### Density of states near the Fermi level, maximum atomic spin moment and work function of films with (001) faces that contain copper

Listed here are 6 films with (001) faces that contain copper with their density of states near the Fermi level, maximum atomic spin moment and work function, as calculated with PBEsol in SIESTA. The structures used here had been relaxed beforehand with PBE, not with the method of the calculations themselves.

| crystal | crystal structure | film | DOS within 0.2 eV of the Fermi level (states/eV per atom) | max. spin moment of an atom (μB) | work function (eV) |
|---|---|---|---|---|---|
| MnCu5(001) | P2/m | 12.7 Å | 0.4 | 3.56 | 4.755 |
| Mn3Cu2O5(001) | – | 11 Å, Cu at the surface | 0.4 | 4.25 | 4.616 |
| AlCo2Cu2(001) | I4/mmm | 21.9 Å | 1.1 | 0.86 | 4.420 |
| Ti3Al2Cu(001) | P2/m | 13.6 Å | 1.0 | 0.80 | 4.220 |
| Ni2Cu3(001) | Immm | 6.3 Å | 1.2 | 0.41 | 4.122 |
| Fe2CuAuBi2(001) | P-4m2 | 15.2 Å | 1.1 | 2.83 | 3.796 |

I find the largest maximum atomic spin moment for Mn3Cu2O5(001) and the smallest for Ni2Cu3(001), at 4.25 μB and 0.41 μB respectively. On the whole, the maximum atomic spin moment is smaller where the density of states near the Fermi level is higher. Compare Fe2CuAuBi2(001) and Ti3Al2Cu(001). Although the density of states near the Fermi level of Fe2CuAuBi2(001) (1.1 states/eV per atom) is higher than that of Ti3Al2Cu(001) (1.0 states/eV per atom), the maximum atomic spin moment of Fe2CuAuBi2(001) (2.83 μB) is larger than that of Ti3Al2Cu(001) (0.80 μB).